### Table of minimum optical phonon frequency, elastic constant C13 and mean nearest-neighbour distance for crystals that contain oxygen

The minimum optical phonon frequency, elastic constant C13 and mean nearest-neighbour distance reported here for 14 crystals that contain oxygen are calculated values. I obtained them with SevenNet-0, as implemented in SevenNet 0.13.0, and list them in the table.

```
crystal    structure  min. optical phonon at Γ (cm⁻¹)  C13 (GPa)  mean nearest-neighbour distance (Å)
SnSiO3           R32                           -98.46      81.41                                1.911
LaTiTeO2      P4/mmm                          -416.17      25.46                                2.380
Ba4PbO5       I4/mmm                          -205.58      44.13                                2.686
TiRuO4       P-42_1m                           102.46     191.33                                1.949
SiO2        P4_2/mnm                           251.96     201.57                                1.775
Sr2RuSnO6     P4/mmm                            47.98      96.69                                2.179
NiSnBi2O6         R3                            76.79      44.62                                2.131
Ba2TeO          R-3m                           -73.83      38.32                                3.058
LaAl2BiO6      P-3m1                            70.47     142.57                                1.980
ZrHfNb2O8        I-4                            33.42      81.41                                2.018
TaSbO4         I-4m2                            40.09     118.50                                2.046
LuScO3         P-3m1                            67.03     124.20                                2.172
CsYTi2O6      P4/mmm                          -241.83     101.32                                2.120
ZrFeO3           R3c                           108.43     102.11                                2.078
```

In this set, the elastic constant C13 is highest for SiO2 and lowest for LaTiTeO2, at 201.57 GPa and 25.46 GPa respectively. As a rule, though not without exception, a crystal with a higher minimum optical phonon frequency also has a higher elastic constant C13 here. I find a departure from this tendency in NiSnBi2O6 and TaSbO4. The minimum optical phonon frequency is 76.79 cm⁻¹ for NiSnBi2O6 and 40.09 cm⁻¹ for TaSbO4, so it is higher for NiSnBi2O6, yet the elastic constant C13 of NiSnBi2O6, 44.62 GPa, is lower than the 118.50 GPa of TaSbO4. In the phonon table, I list imaginary frequencies as negative numbers. Any negative entry therefore indicates that the structure is not stable in this form.